Scope: 6 crystals that contain zinc. Quantities: band gaps. Method: revPBE, run in FLEUR MaX-R8.1. Before these calculations, all structures had been relaxed with LDA. Mean atomic mass is derived from the formula, not from the calculations.

```
crystal	structure	band gap (eV)	mean atomic mass (u)
Mg3ZnSe4	P4/mmm	0.45	57
ZnIn2Te4	I-4	1.10	115
Mg3ZnS4	P4/mmm	1.19	33
Zn2SeS	P3m1	1.83	60
Mg3ZnO4	P4/mmm	2.92	25
Mg2ZnO3	P-3m1	3.46	27
```

Of all entries, Mg2ZnO3 has the largest band gap (3.46 eV). The smallest belongs to Mg3ZnSe4 (0.45 eV). Crystals with a larger band gap mostly have a lower mean atomic mass. Compare ZnIn2Te4 and Mg3ZnSe4. The band gap is 1.10 eV for ZnIn2Te4 and 0.45 eV for Mg3ZnSe4, and the mean atomic mass is 115 u for ZnIn2Te4 and 57 u for Mg3ZnSe4. The crystal with the larger band gap thus has the higher mean atomic mass, against the tendency.